Calculated values of the density of states near the Fermi level, volume per atom and density for 14 crystals of two elements are collected in the table. The calculations used TPSS in VASP. The mean atomic mass follows from the chemical formula alone and did not need any calculation.

| crystal | structure | DOS within 0.2 eV of the Fermi level (states/eV per atom) | volume per atom (Å³) | density (g/cm³) | mean atomic mass (u) |
|---|---|---|---|---|---|
| PbSb | WC type | 0.56 | 29.010 | 9.41 | 164.5 |
| CuSn2 | I4/mmm | 0.39 | 21.207 | 7.86 | 100.3 |
| PdSn | Pnma | 0.23 | 19.199 | 9.74 | 112.6 |
| PdSn | R-3m | 0.54 | 18.805 | 9.94 | 112.6 |
| Si7C | P-43m | 0.05 | 17.358 | 2.49 | 26.1 |
| PtSi2 | Pnnm | 0.32 | 15.927 | 8.73 | 83.8 |
| NiSe | NiAs type | 0.63 | 15.245 | 7.50 | 68.8 |
| PdPt | P4/mmm | 1.86 | 15.070 | 16.61 | 150.8 |
| NiW3 | Cu3Au type | 0.78 | 14.670 | 17.27 | 152.6 |
| PtRu | R-3m | 1.42 | 14.422 | 17.05 | 148.1 |
| NiIr5 | P-6m2 | 1.31 | 13.848 | 20.38 | 170.0 |
| NiRu2 | P-62m | 1.16 | 12.621 | 11.44 | 86.9 |
| PbC3 | P-4m2 | 0.34 | 12.114 | 8.34 | 60.8 |
| WN | WC type | 0.52 | 10.374 | 15.83 | 98.9 |

On the whole, the density of states near the Fermi level is higher where the density is higher. The tendency does not hold for PdSn (Pnma) and NiSe: PdSn (Pnma) has the higher density, 9.74 g/cm³ against 7.50 g/cm³, but a lower density of states near the Fermi level, 0.23 states/eV per atom against 0.63 states/eV per atom. Looking at the density of states near the Fermi level column, the highest value belongs to PdPt (1.86 states/eV per atom) and the lowest to Si7C (0.05 states/eV per atom).